In what follows, 8 crystals of space group P-3m1 that contain oxygen are compared by their volume per atom and band gap, all calculated with PBE in VASP.

```
crystal,volume per atom (Å³),band gap (eV)
V4Al2CO,11.81,0.0
YGa2InO6,12.37,1.7
NaLiGe4O6,13.38,0.0
LaYTi2O6,13.67,0.0
Ba3Zr2SnO9,14.92,3.9
Ba3Zr2HfO9,14.99,3.3
K2Si2Ge2O7,15.59,3.6
CsAu3O2,28.93,1.9
```

A larger volume per atom is, for the most part, accompanied by a larger band gap. One exception is CsAu3O2: its volume per atom is larger than that of Ba3Zr2SnO9 (28.93 Å³ against 14.92 Å³), yet its band gap, 1.9 eV, is smaller than that of Ba3Zr2SnO9, 3.9 eV.